The table holds calculated ionisation energy and net spin moment per atom for 7 films that contain oxygen. All runs used HSE06 in the unnamed code. Before these calculations, all structures were relaxed with r2SCAN.

```
crystal,crystal structure,film,ionisation energy (eV),net moment per atom (μB)
Sr2FeO3(001),Immm,12.4 Å,2.391,0.667
TaCrO4(110),I4_1md,4.6 Å,7.837,0.500
Ba2FeBiO6(110),Fm-3m,8.7 Å,5.763,0.367
VO2(110),P4_2/mnm,6.4 Å,7.121,0.333
Ba3IrO6(010),C2/m,12.0 Å,4.813,0.300
Nb2Cu3O8(010),P-1,14.4 Å,2.816,0.231
CaVO3(100),Pnma,10.6 Å,4.864,0.200
```

The net spin moment per atom is largest for Sr2FeO3(001) and smallest for CaVO3(100), at 0.667 μB and 0.200 μB respectively. In this table, the ionisation energy and the net spin moment per atom show no clear relation.